### On the maximum zone-centre phonon frequency without LO shift, formation energy and volume per atom of crystals of space group P-3m1 that contain selenium

The following table contains the maximum zone-centre phonon frequency without LO shift, formation energy and volume per atom of 8 crystals of space group P-3m1 that contain selenium. These values were obtained by calculation with PET-OMat-S, run in UPET. The column of mean atomic mass followed from the formula alone and was not part of the calculated results.

| crystal | max. phonon at Γ, no LO shift (cm⁻¹) | mean atomic mass (u) | formation energy (eV/atom) | volume per atom (Å³) |
|---|---|---|---|---|
| GaAuSe2 | 153 | 106 | -0.0941 | 21.081 |
| CrAuSe2 | 187 | 102 | -0.1554 | 20.033 |
| Ni2HgSe3 | 280 | 92 | -0.2620 | 19.810 |
| CdPb2Te2Se | 129 | 143 | -0.4184 | 31.307 |
| SnPb2Te2Se | 134 | 145 | -0.4224 | 32.775 |
| Sn2PbSe3 | 151 | 114 | -0.4812 | 28.519 |
| Mg2GeSe3 | 300 | 60 | -0.8716 | 21.717 |
| Zr2InSe3 | 241 | 89 | -1.0122 | 24.692 |

No crystal in the table exceeded Mg2GeSe3 in maximum zone-centre phonon frequency without LO shift (300 cm⁻¹), and none fell below CdPb2Te2Se (129 cm⁻¹). The maximum zone-centre phonon frequency without LO shift and the mean atomic mass generally moved in opposite directions: a higher maximum zone-centre phonon frequency without LO shift mostly went with a lower mean atomic mass. Compared with Zr2InSe3, Ni2HgSe3 had a higher maximum zone-centre phonon frequency without LO shift, 280 cm⁻¹ against 241 cm⁻¹, and yet a higher mean atomic mass, 92 u against 89 u, contrary to the tendency.